**Screening results: formation energy, elastic constant C11 and transverse speed of sound for crystals of space group R3**

Here are 11 crystals of space group R3 with their formation energy, elastic constant C11 and transverse speed of sound. Every value was computed with PBE, and the runs were done in the unnamed code.

```
crystal     formation energy (eV/atom)  C11 (GPa)  transverse speed of sound (km/s)
TaWMoN3                        -0.5099        610                              3.74
ScAl3O6                        -3.0713        392                              5.41
LuAl2GaO6                      -2.7319        339                              3.65
MgZnGe2O6                      -1.8161        327                              3.68
Ti2AlCuO6                      -2.5370        326                              4.01
Hf2AlCuO6                      -2.6783        297                              2.80
ZnCdGeSnO6                     -1.4448        256                              2.58
HfZn2SnO6                      -2.0315        255                              3.20
Ti2CdGeO6                      -2.2237        214                              2.49
Ga7Sb3P4                       -0.2719        119                              2.89
Ag3SI                          -0.1315         61                              1.22
```

Sorting the table by transverse speed of sound shows that the elastic constant C11 mostly increases along with it, in the sense that a higher transverse speed of sound tends to go with a higher elastic constant C11. Not every crystal fits, though. Ti2AlCuO6 has a transverse speed of sound of 4.01 km/s against 3.65 km/s for LuAl2GaO6, but its elastic constant C11, at 326 GPa, is lower than the 339 GPa of LuAl2GaO6. HfZn2SnO6 and Hf2AlCuO6 break the pattern as well: HfZn2SnO6 has the higher transverse speed of sound (3.20 km/s against 2.80 km/s), yet its elastic constant C11 is lower than that of Hf2AlCuO6 (255 GPa against 297 GPa). At the top of the range, the transverse speed of sound of ScAl3O6 is highest, at 5.41 km/s. At the bottom sits Ag3SI, with 1.22 km/s.